# Table of maximum gap near the Fermi level and maximum atomic spin moment: point defects in crystals that contain selenium

This table holds the maximum gap near the Fermi level and maximum atomic spin moment of 14 point defects in crystals that contain selenium, calculated with HSE06 in VASP. Before these calculations I had relaxed all crystal structures with rev-vdW-DF2.

| crystal | crystal structure | defect | max. gap near the Fermi level (eV) | max. spin moment of an atom (μB) |
|---|---|---|---|---|
| WMo3Se8 | Pmm2 | Mo-on-Se antisite (site 1 of 4), cell of 24 atoms | 0.885 | 2.15 |
| WMoTe3Se | P3m1 | Li interstitial, cell of 25 atoms | 0.685 | 0.46 |
| MoTeSe | P-3m1 | Te vacancy, cell of 23 atoms | 0.410 | 0.04 |
| MoSeS | P6_3mc | Mo-on-S antisite, cell of 24 atoms | 0.842 | 2.12 |
| WMoSe4 | P-6m2 | Mo-on-Se antisite (next to 3 W), cell of 24 atoms | 0.745 | 1.92 |
| GeSb2Se4 | – | 6.25% As, sheet | 0.226 | 0.10 |
| Ge4Se3S | Pm | 12.5% Al | 0.342 | 0.18 |
| In2SeS | P-6m2 | 12.5% P | 0.640 | 0.20 |
| PbSe | rock salt | Pb vacancy, cell of 31 atoms | 0.818 | 0.08 |
| W2SeS3 | P3m1 | W-on-S antisite (site 1 of 3), cell of 24 atoms | 0.618 | 1.82 |
| PdPtSe4 | P2_1/c | I-doped, cell of 24 atoms | 0.563 | 0.39 |
| WMoTe2Se2 | P3m1 | Mo-on-Te antisite (next to 3 W), cell of 24 atoms | 0.448 | 1.67 |
| WMoSe2S2 | P-6m2 | Mo-on-Se antisite, cell of 24 atoms | 0.776 | 2.05 |
| Mo2TeSe3 | P3m1 | Mo-on-Se antisite (site 1 of 3), cell of 24 atoms | 0.742 | 2.04 |

I get the largest maximum atomic spin moment for the Mo-on-Se antisite in WMo3Se8, at 2.15 μB, and the smallest maximum atomic spin moment for the Te vacancy in MoTeSe, at 0.04 μB. On the whole, the maximum gap near the Fermi level is larger where the maximum atomic spin moment is larger. An exception is the W-on-S antisite in W2SeS3: its maximum atomic spin moment is larger than that of the Pb vacancy in PbSe (1.82 μB against 0.08 μB), yet its maximum gap near the Fermi level is smaller (0.618 eV against 0.818 eV). Among the entries, 8 crystals contain molybdenum. Their mean maximum atomic spin moment is 1.56 μB, while the others average 0.46 μB.